# Crystals that contain antimony: mean nearest-neighbour distance and density

For 9 crystals that contain antimony, the mean nearest-neighbour distance and density given below were calculated with LDA using CP2K. The column for mean atomic mass reflects the formula alone, not the calculations.

```
crystal,mean atomic mass (u),mean nearest-neighbour distance (Å),density (g/cm³)
Al5InSb5As (Pm),77.79,2.5845,4.6
MnSb2F12 (P-1),35.10,1.9342,4.6
ZnSnSb2 (P-4m2),106.90,2.6476,5.9
NaSbSe2 (R-3m),75.67,2.8870,5.1
AlGe2SbSe5 (P3m1),76.54,2.6651,5.8
Ge2Sb2Te5 (R3m),114.09,2.9152,6.5
AlBSb2 (Amm2),70.33,2.3679,5.4
GaGe2SbTe5 (P3m1),108.30,2.8835,6.7
InSb (P4/nmm),118.29,2.9708,7.2
```

The density averages 6.3 g/cm³ among the 3 crystals that contain germanium and 5.5 g/cm³ among the rest. Density and mean atomic mass tend to rise together, a higher density mostly going with a higher mean atomic mass. AlBSb2 departs from this: its density is higher than that of Al5InSb5As (5.4 g/cm³ against 4.6 g/cm³), yet its mean atomic mass is lower (70.33 u against 77.79 u). That Al5InSb5As is less dense than AlBSb2 while having heavier atoms follows from its volume per atom, 28.16 Å³ against 21.69 Å³.